### Calculated band gap and effective electron mass of crystals that contain bromine

For 10 crystals that contain bromine, the band gap and effective electron mass were calculated with rSCAN, using VASP. The results are given in the table below. The geometries used here come from a relaxation carried out beforehand with PBEsol. The mean atomic mass is not a result of the calculations, but follows directly from the formula.

```
crystal,structure,band gap (eV),mean atomic mass (u),electron mass (mₑ)
CsAu2Br3,Cmcm,1.69,128,0.413
CsAg2Br3,Cmcm,2.63,98,0.354
K4H3Br,Pm-3m,3.64,30,0.548
KNa3Br2O,Immm,1.82,41,0.360
K2Na2Br2O,I4/mmm,1.57,43,0.393
K3NaBr2O,I4mm,1.46,45,0.407
AgBi2S3Br,P2_1/m,0.92,100,0.301
K4HBr3,Pm-3m,3.90,50,0.826
Rb2IBrO6,R3m,3.45,47,0.586
CsBrF,I4/mmm,2.96,77,1.586
```

As a general tendency, the band gap is larger where the effective electron mass is larger. One exception concerns K3NaBr2O and CsAg2Br3. The effective electron mass is larger for K3NaBr2O (0.407 mₑ) than for CsAg2Br3 (0.354 mₑ), while the band gap of K3NaBr2O, at 1.46 eV, is smaller than that of CsAg2Br3, at 2.63 eV.

The tendency is also not followed by CsBrF relative to K4H3Br. At 1.586 mₑ, the effective electron mass of CsBrF is larger than that of K4H3Br (0.548 mₑ), whereas the band gap of CsBrF, at 2.96 eV, is smaller than that of K4H3Br, at 3.64 eV. Among these crystals, the effective electron mass of CsBrF is the largest, at 1.586 mₑ. That of AgBi2S3Br is the smallest, at 0.301 mₑ.